For 14 crystals of space group Pmm2 I calculated the Debye temperature and shear modulus with PET-MAD-S 1.6, using UPET 0.3.1. The results are in the table below.

```
crystal        elastic Debye temperature (K)  shear modulus (GPa)
Ag3Au3Sn2                              143.3                 16.1
AlGaIn2Bi2As2                          210.8                 24.4
Zn2Hg2SeS3                             214.6                 21.1
AlInBiP                                231.7                 25.2
Al2Ga2BiSb3                            238.4                 26.6
Sr2Li2AsP                              321.1                 27.1
TiWGe2                                 332.1                 62.1
Al2CuAg                                349.2                 41.7
Al4SbAs3                               350.0                 36.5
WMoSiC                                 439.4                 98.0
TaWMo2P4                               479.7                121.4
HfTiTa2N4                              585.4                193.6
HfTiNb2N4                              671.2                185.0
ZrHfTi2N4                              700.8                180.7
```

Of all entries, ZrHfTi2N4 has the highest Debye temperature, at 700.8 K, and Ag3Au3Sn2 has the lowest, at 143.3 K. As a rule, the higher the Debye temperature, the higher the shear modulus, although the trend is not strict. One case against the trend: for Al4SbAs3 the Debye temperature is 350.0 K and the shear modulus is 36.5 GPa, for TiWGe2 the Debye temperature is 332.1 K and the shear modulus is 62.1 GPa. The higher Debye temperature here comes with the lower shear modulus. For the crystals that contain hafnium, 3 in all, the Debye temperature averages 652.5 K. For the remaining ones it averages 300.9 K. These calculations say nothing about whether every crystal listed here can actually be made, and some are known only on paper.